Table of volume per atom, lattice parameter c and band gap for crystals of space group P-31c

We ran PBEsol calculations in the unnamed plane-wave code on 6 crystals of space group P-31c, and the table shows the resulting volume per atom, lattice parameter c and band gap. The mean atomic mass is not a result of the calculations but follows directly from the chemical formula.

```
crystal   volume per atom (Å³)    c (Å)  mean atomic mass (u)  band gap (eV)
Hf6O                     18.90  10.1107                 155.3            0.0
Na3CrI6                  35.43  13.5041                  88.2            1.5
Na3CrBr6                 28.28  12.5652                  60.0            1.7
Ti6NO                    13.29   9.3694                  39.7            0.0
Na3CrCl6                 23.91  11.9275                  33.4            1.9
Na3CrF6                  13.62  10.0312                  23.5            2.5
```

The volume per atom ranges from 13.29 Å³ for Ti6NO up to 35.43 Å³ for Na3CrI6. The crystals follow one and the same order whether they are sorted by volume per atom or by lattice parameter c.